We calculate the gap between filled and empty levels and maximum atomic spin moment of 8 point defects in crystals that contain magnesium. We use SCAN and run the calculations in VASP. The table below shows the results. We take the structures as relaxed with PBEsol.

```
crystal    crystal structure                                                                               defect  gap between filled and empty levels (eV)  max. spin moment of an atom (μB)
MgZnO2                 I-42d               Mg vacancy, +0.75% biaxial strain in the (001) plane, cell of 31 atoms                                      0.31                              0.39
Mg3B2O6                 Pnnm                                                                               25% Hg                                      0.68                              0.33
MgTiB2O6                 R-3                                                          B vacancy, cell of 39 atoms                                      0.25                              0.61
MgZnGe2O6                 R3                                                         Mg vacancy, cell of 39 atoms                                      0.00                              0.17
Mg2ZnCdO4                 Pm  Mg vacancy (site 2 of 2), +0.8% biaxial strain in the (001) plane, cell of 31 atoms                                      0.00                              0.38
MgZnSe2                 P3m1                                           Zn vacancy (site 1 of 3), cell of 35 atoms                                      0.00                              0.30
Mg4TeSe3               P-43m                                                           Bi-doped, cell of 32 atoms                                      0.00                              0.29
MgO                rock salt                                                     F interstitial, cell of 33 atoms                                      2.27                              0.63
```

The mean gap between filled and empty levels is 0.08 eV for the 4 crystals that contain zinc and 0.80 eV for all others. As a rule, a larger maximum atomic spin moment comes with a larger gap between filled and empty levels. The rule is a tendency, not a law. Mg3B2O6 with 25% Hg has a maximum atomic spin moment of 0.33 μB and a gap between filled and empty levels of 0.68 eV. The B vacancy in MgTiB2O6 has a larger maximum atomic spin moment, 0.61 μB. Its gap between filled and empty levels, 0.25 eV, is nonetheless smaller. This pair goes against the trend.